Crystals of space group I4/mmm: calculated elastic constant C44 and entropy at 298 K

Using UPET, I obtained the elastic constant C44 and entropy at 298 K of 14 crystals of space group I4/mmm at the PET-OMAD-S level. These calculated values are listed in the table.

```
crystal   C44 (GPa)  entropy at 298 K (J/(K·mol of atoms))
VAl3           90.8                                     21
WSi2          168.1                                     22
Al3Ru2        109.2                                     23
ZrNi2Si2       90.0                                     25
HfAl3          86.6                                     27
Al3W2          91.3                                     27
TiMo2          53.3                                     28
CaRu2Ge2       48.9                                     31
CaRh2Ge2       49.4                                     32
NbW2           89.9                                     32
BaRu2As2       34.1                                     35
InPd3          83.0                                     38
SrAu2Si2       53.6                                     38
Hf2Cu          67.5                                     43
```

The elastic constant C44 ranges from 34.1 GPa for BaRu2As2 to 168.1 GPa for WSi2. The elastic constant C44 and the entropy at 298 K broadly run against each other in this table. A higher elastic constant C44 usually comes with a lower entropy at 298 K. This does not hold for InPd3 and CaRu2Ge2. Although InPd3 has the higher elastic constant C44 (83.0 GPa against 48.9 GPa), its entropy at 298 K (38 J/(K·mol of atoms)) is higher than that of CaRu2Ge2 (31 J/(K·mol of atoms)).